Calculated values of formation energy and mean nearest-neighbour distance for crystals of space group F-43m that contain bismuth

Using VASP with PBE, I obtained the formation energy and mean nearest-neighbour distance of 9 crystals of space group F-43m that contain bismuth, listed in the table below.

```
crystal      formation energy (eV/atom)  mean nearest-neighbour distance (Å)
CaFePbBiO6                       -1.371                               2.1171
BaNaHfBiO6                       -2.220                               2.2543
BaCaYBiO6                        -2.314                               2.2977
SrCaCrBiSe6                      -0.604                               2.7290
LiCuRhBi                         -0.067                               2.7807
LiPtRhBi                         -0.228                               2.8065
Li2AuBi                          -0.450                               2.9436
AuHg2Bi                           0.162                               3.1770
In2AuBi                           0.032                               3.2345
```

The smallest mean nearest-neighbour distance in this set is that of CaFePbBiO6 (2.1171 Å), and the largest is that of In2AuBi (3.2345 Å). There is a general tendency for the formation energy to be higher when the mean nearest-neighbour distance is larger. The tendency does not hold for BaCaYBiO6 and CaFePbBiO6. The mean nearest-neighbour distance of BaCaYBiO6 is larger (2.2977 Å, against 2.1171 Å for CaFePbBiO6). Its formation energy is lower (-2.314 eV/atom, against -1.371 eV/atom).